# Computed distance to the site's neighbours, change in volume per atom and density of states near the Fermi level of point defects in crystals that contain silicon

Calculated distance to the site's neighbours, change in volume per atom and density of states near the Fermi level for 9 point defects in crystals that contain silicon are given in the table. The calculations used PBEsol as implemented in VASP.

| crystal | crystal structure | defect | mean distance to neighbours (Å) | change in volume (%) | DOS within 0.4 eV of the Fermi level (states/eV per atom) |
|---|---|---|---|---|---|
| Si7C5 | P3m1 | 20% H | 1.120 | 6.98 | 0.1 |
| SiP2 | Pa-3 | C-doped, cell of 24 atoms | 2.001 | −3.21 | 0.2 |
| CoNiSi4 | P4/mmm | 6.25% As, −1% biaxial strain in the (001) plane | 2.338 | 0.95 | 0.2 |
| CaSi2 | R-3m | Ga-doped, cell of 24 atoms | 2.396 | 0.75 | 0.2 |
| ZrSi | Pnma | 25% W | 2.660 | −5.64 | 0.5 |
| Ti4Si3Ge | P2/m | 6.25% Ta | 2.782 | 0.39 | 0.6 |
| ZrTiSi2Ge2 | P2 | Sc-doped, cell of 24 atoms | 2.801 | −0.12 | 0.4 |
| Ta6SiGe | Pm-3 | Al-doped, cell of 32 atoms | 2.888 | 0.59 | 0.9 |
| Nb4SiC3 | P6_3/mmc | 25% Sb | 2.934 | 1.82 | 0.4 |

At the upper end of the density of states near the Fermi level values is Al-doped Ta6SiGe with 0.9 states/eV per atom. At the lower end is Si7C5 with 20% H with 0.1 states/eV per atom. On the whole, the density of states near the Fermi level follows the distance to the site's neighbours: where the distance to the site's neighbours is larger, the density of states near the Fermi level is usually higher too. An exception is Nb4SiC3 with 25% Sb: its distance to the site's neighbours (2.934 Å) is larger than that of Ti4Si3Ge with 6.25% Ta (2.782 Å), yet its density of states near the Fermi level (0.4 states/eV per atom) is lower than that of Ti4Si3Ge with 6.25% Ta (0.6 states/eV per atom).